The table lists the gap between filled and empty levels and defect formation energy of 9 point defects in crystals that contain selenium. All values were calculated with PBE+D3(BJ) in GPAW 26.7.0.

```
crystal      crystal structure                                                       defect  gap between filled and empty levels (eV)  defect formation energy (eV)
MoSe2                 P6_3/mmc                            Mo interstitial, cell of 25 atoms                                       0.0                          4.92
Al2SeS                     R3m                                  S vacancy, cell of 27 atoms                                       1.1                          3.88
WMo2Se3S3                   Cm                    S vacancy (site 1 of 3), cell of 26 atoms                                       0.4                          3.49
Ga8TeSe7                  P3m1                   Ga vacancy (site 2 of 8), cell of 47 atoms                                       0.0                          2.48
Sb4Te5Se                  R-3m                            Sb interstitial, cell of 31 atoms                                       0.0                          2.28
BiSb3Te4Se2                 Pm         Te vacancy (next to 1 Bi and 5 Sb), cell of 29 atoms                                       0.1                          1.73
BiSe                     P-3m1                             H interstitial, cell of 37 atoms                                       0.0                          1.01
HfSn2Se6                  C2/m                            Se interstitial, cell of 28 atoms                                       0.2                          0.92
Ga2In2TeSe3               P3m1  In-on-Ga antisite (next to 1 In and 3 Se), cell of 32 atoms                                       0.3                          0.03
```

In this set, the gap between filled and empty levels does not follow the defect formation energy in any clear way. The defect formation energy ranges from 0.03 eV for the In-on-Ga antisite in Ga2In2TeSe3 to 4.92 eV for the Mo interstitial in MoSe2.

The defects carry no charge. Their energies refer to atoms exchanged with the pure elements.